We look at 12 films with (11-20) faces in this table. The columns hold the ionisation energy, electron affinity and band gap. Every value was calculated with SIESTA using PBEsol+D3. A note on structures. These were relaxed with PBEsol before the calculations here.

```
crystal           crystal structure                     film  ionisation energy (eV)  electron affinity (eV)  band gap (eV)
Mg3ZnS4(11-20)                 R-3m                    9.1 Å                    4.85                    3.60           1.25
GaSb(11-20)                wurtzite                    4.3 Å                    5.01                    3.68           1.33
Ga5As3P2(11-20)                 R3m                    3.9 Å                    5.27                    3.58           1.69
AlInO3(11-20)                   R3c                    7.7 Å                    6.62                    4.83           1.79
AlIn3P4(11-20)                 P3m1                    4.1 Å                    5.54                    3.52           2.02
Al4GaP5(11-20)                  R3m                    3.9 Å                    5.78                    3.67           2.12
K2SeBr2O5(11-20)                  –  12 Å, Se at the surface                    5.67                    3.37           2.31
MgZnTe2(11-20)                  R3m                    8.8 Å                    5.52                    3.15           2.37
GaBiO3(11-20)                   R3c                    5.5 Å                    5.06                    2.62           2.44
CsLuS2(11-20)              P6_3/mmc                    3.9 Å                    4.84                    1.92           2.92
LaGaO3(11-20)                  R-3c                    5.5 Å                    5.92                    2.94           2.98
KBrO3(11-20)                      –   12 Å, O at the surface                    6.31                    2.43           3.88
```

A rough rule holds in this set. A larger band gap tends to come with a smaller electron affinity. Treat it as a tendency only. Not every pair follows the trend. For AlInO3(11-20) the band gap is 1.79 eV and the electron affinity is 4.83 eV. For Mg3ZnS4(11-20) they are 1.25 eV and 3.60 eV. So AlInO3(11-20) has the larger band gap, but its electron affinity is larger. Look at the 5 crystals that contain oxygen. On average their band gap is 2.68 eV. For all the others it is 1.96 eV. For KBrO3(11-20) the band gap is 3.88 eV. No crystal in the table goes above that. For Mg3ZnS4(11-20) it is 1.25 eV, and none goes below.